## Calculated density, volume per atom and band gap for crystals that contain gallium

This table holds density, volume per atom and band gap of 13 crystals that contain gallium. Each value is a PBE+D3(BJ) result from CP2K.

```json
[
  {"crystal": "ZnGaHgSb2", "structure": "P2/m", "density (g/cm³)": 7.572, "volume per atom (Å³)": 25.41, "band gap (eV)": 0.0},
  {"crystal": "GaSb", "structure": "Pa-3", "density (g/cm³)": 5.996, "volume per atom (Å³)": 26.51, "band gap (eV)": 0.0},
  {"crystal": "AlGaIn2N4", "structure": "I-4", "density (g/cm³)": 5.991, "volume per atom (Å³)": 13.25, "band gap (eV)": 1.0},
  {"crystal": "AlGaO3", "structure": "R-3", "density (g/cm³)": 5.176, "volume per atom (Å³)": 9.28, "band gap (eV)": 3.8},
  {"crystal": "Al2Ga2InSb5", "structure": "Imm2", "density (g/cm³)": 5.017, "volume per atom (Å³)": 30.35, "band gap (eV)": 0.3},
  {"crystal": "GaIn4As2P3", "structure": "Cm", "density (g/cm³)": 4.974, "volume per atom (Å³)": 25.77, "band gap (eV)": 0.2},
  {"crystal": "AlGaSbAs", "structure": "Pm", "density (g/cm³)": 4.687, "volume per atom (Å³)": 25.99, "band gap (eV)": 0.2},
  {"crystal": "Al3Ga3SbAs5", "structure": "Cm", "density (g/cm³)": 4.533, "volume per atom (Å³)": 24.01, "band gap (eV)": 0.5},
  {"crystal": "Al2GaSb2As", "structure": "P3m1", "density (g/cm³)": 4.493, "volume per atom (Å³)": 27.24, "band gap (eV)": 0.0},
  {"crystal": "GaInP2", "structure": "P-4m2", "density (g/cm³)": 4.470, "volume per atom (Å³)": 22.89, "band gap (eV)": 0.9},
  {"crystal": "Ga3InP4", "structure": "R3m", "density (g/cm³)": 4.287, "volume per atom (Å³)": 21.69, "band gap (eV)": 1.0},
  {"crystal": "Al4Ga4P7N", "structure": "Cm", "density (g/cm³)": 3.372, "volume per atom (Å³)": 19.01, "band gap (eV)": 0.3},
  {"crystal": "Al3GaP4", "structure": "P-43m", "density (g/cm³)": 2.805, "volume per atom (Å³)": 20.32, "band gap (eV)": 1.7}
]
```

- Averaged over the 6 crystals that contain antimony, the band gap comes to 0.2 eV. Over the others it comes to 1.3 eV.
- Band gap and volume per atom tend to move in opposite directions. A larger band gap usually comes with a smaller volume per atom.
- Against the trend, Al2Ga2InSb5 has a larger band gap than ZnGaHgSb2, 0.3 eV against 0.0 eV, and a volume per atom that is larger, 30.35 Å³ against 25.41 Å³.